## Crystals that contain indium: calculated density and formation energy

This memo covers 10 crystals that contain indium. For each one the table gives the density and formation energy, calculated with PBEsol in VASP.

| crystal | structure | density (g/cm³) | formation energy (eV/atom) |
|---|---|---|---|
| In3Ag5 | Amm2 | 9.86 | -0.05 |
| NbInPb2O6 | Amm2 | 8.32 | -1.87 |
| Eu3In4Ni4 | I-43m | 8.27 | -0.36 |
| In4SbAsN2 | Pmm2 | 6.37 | 0.17 |
| In2B2Sb3As | Pmm2 | 5.97 | 0.37 |
| Ga2InSb3 | Cmc2_1 | 5.63 | -0.09 |
| AlGaInBiSb4 | Ama2 | 5.60 | 0.06 |
| Ga4In2Sb4AsP | P3m1 | 5.45 | -0.15 |
| In5SbAs2P2 | I-4m2 | 5.33 | -0.15 |
| ZnAl6In3 | P1 | 4.78 | 0.11 |

Of all entries, In3Ag5 shows the highest density (9.86 g/cm³), while ZnAl6In3 shows the lowest density (4.78 g/cm³). Within this table, the formation energy does not follow the density in either direction. NbInPb2O6 and Eu3In4Ni4 have nearly the same density (8.32 g/cm³ and 8.27 g/cm³) but clearly different formation energies (-1.87 eV/atom and -0.36 eV/atom).